### A table of calculated shear modulus and lattice parameter c for crystals of space group R-3m that contain selenium

Using GPAW 26.7.0 and PBEsol, we determined the shear modulus and lattice parameter c of 11 crystals of space group R-3m that contain selenium. The table summarizes these results.

```
crystal  shear modulus (GPa)   c (Å)
CsScSe2                 25.8  24.438
K4TeSe                   7.7  27.119
MgZnSe2                 37.1  18.584
Ge2SeS                  52.0  18.844
LaTlSe2                 21.0  22.511
SnPbSe2                 31.7  20.857
RbInSe2                 19.5  23.495
CdPbSe2                 24.9  20.224
MgPbSe2                 30.8  20.299
Pb2SeS                  31.6  20.759
NaTlSe2                 17.6  20.999
```

The calculations placed Ge2SeS at the top of the range in shear modulus, with 52.0 GPa, and K4TeSe at the bottom, with 7.7 GPa. The shear modulus tended to fall as the lattice parameter c rose. The tendency did not hold for CsScSe2 compared with NaTlSe2: with a larger lattice parameter c (24.438 Å against 20.999 Å), CsScSe2 had a higher shear modulus, 25.8 GPa against 17.6 GPa. SnPbSe2 and CdPbSe2 formed a further exception: the lattice parameter c of SnPbSe2 was larger (20.857 Å against 20.224 Å), whereas its shear modulus was higher (31.7 GPa against 24.9 GPa).